We calculated the mean nearest-neighbour distance, density and band gap of 9 crystals of two elements with PBE+D4, using VASP. The results are listed below. Mean atomic masses need no calculation of the kind above. They are read off the chemical formula.

<table>
<tr><th>crystal</th><th>mean nearest-neighbour distance (Å)</th><th>density (g/cm³)</th><th>mean atomic mass (u)</th><th>band gap (eV)</th></tr>
<tr><td>MgH2 (rutile)</td><td>1.9171</td><td>1.5</td><td>8.8</td><td>3.74</td></tr>
<tr><td>GaS (P6_3/mmc)</td><td>2.3360</td><td>4.0</td><td>50.9</td><td>1.50</td></tr>
<tr><td>AgI (P4/nmm)</td><td>2.8834</td><td>6.5</td><td>117.4</td><td>1.24</td></tr>
<tr><td>HgS (P3_221)</td><td>2.4097</td><td>8.1</td><td>116.3</td><td>1.22</td></tr>
<tr><td>GaSe (P6_3/mmc)</td><td>2.4536</td><td>5.1</td><td>74.3</td><td>0.85</td></tr>
<tr><td>YbC6 (P6_3/mmc)</td><td>1.6091</td><td>5.8</td><td>35.0</td><td>0.00</td></tr>
<tr><td>Ca2Bi (I4/mmm)</td><td>3.2506</td><td>4.9</td><td>96.4</td><td>0.00</td></tr>
<tr><td>GaTe (P6_3/mmc)</td><td>2.5532</td><td>5.6</td><td>98.7</td><td>0.00</td></tr>
<tr><td>CdO (P4_2/mnm)</td><td>2.1795</td><td>6.1</td><td>64.2</td><td>0.00</td></tr>
</table>

There is a tendency for the mean nearest-neighbour distance to be larger when the mean atomic mass is higher. HgS and Ca2Bi go against this tendency. HgS has the higher mean atomic mass (116.3 u against 96.4 u), yet its mean nearest-neighbour distance is smaller: 2.4097 Å against 3.2506 Å. Of all entries, Ca2Bi has the largest mean nearest-neighbour distance (3.2506 Å) and YbC6 the smallest mean nearest-neighbour distance (1.6091 Å). The mean nearest-neighbour distance increases at every step of the series GaS 2.3360 Å, GaSe 2.4536 Å, GaTe 2.5532 Å, where only one element changes down a group.